## Films with (110) faces: electron affinity, band gap and ionisation energy

This entry gives electron affinity, band gap and ionisation energy for 10 films with (110) faces. The values come from vdW-DF-cx calculations in SIESTA.

| crystal | crystal structure | film | electron affinity (eV) | band gap (eV) | ionisation energy (eV) |
|---|---|---|---|---|---|
| LiAlF4(110) | P-43m | 5.9 Å | 3.0 | 6.8 | 9.76 |
| Cu2Ag3Cl5(110) | – | 10 Å, Cu at the surface | 4.9 | 0.8 | 5.64 |
| AgCl(110) | – | 10 Å, Ag at the surface | 4.4 | 1.0 | 5.37 |
| ZnSnP2(110) | I-42d | 6.0 Å | 4.9 | 0.2 | 5.07 |
| Si(110) | diamond | 5.8 Å, H-capped | 3.4 | 1.5 | 4.95 |
| CaMgTe2(110) | – | 9 Å, Mg at the surface | 4.0 | 0.9 | 4.89 |
| Li2O(110) | antifluorite | 13.1 Å | 1.1 | 3.6 | 4.74 |
| SiGe(110) | zinc blende | 9.8 Å, H-capped | 3.4 | 1.2 | 4.55 |
| GaBi(110) | zinc blende | 4.5 Å | 3.6 | 0.7 | 4.24 |
| CaTe(110) | – | 9 Å, Ca at the surface | 2.4 | 1.8 | 4.19 |

The largest band gap is that of LiAlF4(110), at 6.8 eV. The smallest band gap is that of ZnSnP2(110), at 0.2 eV. A larger band gap mostly goes with a smaller electron affinity in this table. Compare AgCl(110) with GaBi(110). AgCl(110) has the larger band gap (1.0 eV against 0.7 eV), but its electron affinity is larger (4.4 eV against 3.6 eV).